We report the mean nearest-neighbour distance, density and formation energy of 8 crystals that contain sulfur. Each value was calculated with PET-MAD-S 1.6, as implemented in UPET.

```
crystal,structure,mean nearest-neighbour distance (Å),density (g/cm³),formation energy (eV/atom)
SiGeSeS3,P1,2.178,3.14,-0.55
PdS,P4_2/mmc,2.325,6.12,-0.50
Ga2AgAuS4,P222_1,2.328,5.52,-0.56
TaNb3S8,Cmmm,2.425,4.88,-1.07
BaTiS3,cubic perovskite,2.614,4.15,-1.96
MgSnSeS,R3m,2.753,4.66,-0.95
Y3SeS2,Immm,2.766,5.15,-2.21
CaSn3Se2S2,P4/mmm,2.956,4.96,-0.89
```

The formation energy is highest for PdS (-0.50 eV/atom) and lowest for Y3SeS2 (-2.21 eV/atom). The mean nearest-neighbour distance mostly decreases as the formation energy increases. Compared with BaTiS3, CaSn3Se2S2 has a higher formation energy (-0.89 eV/atom against -1.96 eV/atom) but a larger mean nearest-neighbour distance (2.956 Å against 2.614 Å), contrary to the trend.